For 10 point defects in crystals that contain phosphorus, unnamed-code calculations at the PBEsol level give the density of states near the Fermi level, distance to the site's neighbours and change in volume per atom shown below.

| crystal | crystal structure | defect | DOS within 0.4 eV of the Fermi level (states/eV per atom) | mean distance to neighbours (Å) | change in volume (%) |
|---|---|---|---|---|---|
| InP | rock salt | 25% Fe | 0.681 | 2.68 | −4.9 |
| Ta2Nb2AsP3 | Cm | 12.5% Mo | 0.243 | 2.53 | −0.5 |
| LiFeP | P4/nmm | Co-doped, cell of 24 atoms | 0.461 | 2.20 | −0.1 |
| Ga2In2BiP3 | Cm | 12.5% Sn | 0.171 | 2.72 | 0.2 |
| MoP2 | Cmc2_1 | Ti-doped, cell of 36 atoms | 0.227 | 2.49 | 0.4 |
| SrHfP2 | R-3m | Ba-doped, cell of 28 atoms | 0.181 | 3.04 | 1.2 |
| Th3YP8 | Pm | Se-doped, cell of 24 atoms | 0.255 | 2.98 | 1.2 |
| In5P3N2 | R3m | Pb-doped, cell of 30 atoms | 0.110 | 2.22 | 1.3 |
| In3Sb2P | P3m1 | Pb-doped, cell of 24 atoms | 0.137 | 2.91 | 1.6 |
| MoP | WC type | Sb-doped, cell of 36 atoms | 0.414 | 2.60 | 2.7 |

Of all entries, Ba-doped SrHfP2 has the largest distance to the site's neighbours (3.04 Å) and Co-doped LiFeP the smallest (2.20 Å). Sorting by distance to the site's neighbours leaves the change in volume per atom without a clear pattern.